## Results for crystals of space group P4mm: lattice parameter a, maximum zone-centre phonon frequency without LO shift and minimum optical phonon frequency

The table lists the lattice parameter a, maximum zone-centre phonon frequency without LO shift and minimum optical phonon frequency of 6 crystals of space group P4mm, calculated with CHGNet 0.3.0 in the chgnet package. Unlike the other columns, the mean atomic mass was obtained from the formula alone.

```
crystal    a (Å)  max. phonon at Γ, no LO shift (cm⁻¹)  mean atomic mass (u)  min. optical phonon at Γ (cm⁻¹)
SrTiO3      3.94                                 532.7                 36.70                             90.7
SrZrO3      4.18                                 549.8                 45.37                             61.7
InAg2SbO5   4.02                                 747.1                 59.15                             23.0
TaInAg2O5   4.00                                 819.2                 65.72                             20.3
NbInAg2O5   4.02                                 839.7                 55.94                           -135.7
VInAg2O5    3.87                                 644.9                 51.28                           -322.3
```

The calculated minimum optical phonon frequency was highest for SrTiO3 (90.7 cm⁻¹) and lowest for VInAg2O5 (-322.3 cm⁻¹). Maximum zone-centre phonon frequency without LO shift and minimum optical phonon frequency tended to move in opposite directions: where the maximum zone-centre phonon frequency without LO shift was higher, the minimum optical phonon frequency was mostly lower.

Against this tendency, the minimum optical phonon frequency of TaInAg2O5 (20.3 cm⁻¹) was higher than that of VInAg2O5 (-322.3 cm⁻¹), even though its maximum zone-centre phonon frequency without LO shift was higher (819.2 cm⁻¹ against 644.9 cm⁻¹). For VInAg2O5 -322.3 cm⁻¹, NbInAg2O5 -135.7 cm⁻¹, TaInAg2O5 20.3 cm⁻¹, in which one element moved down its group, the minimum optical phonon frequency went up at every step. For the phonon frequencies below, imaginary modes were recorded with a negative sign. The presence of such a mode showed that the structure did not correspond to a stable form.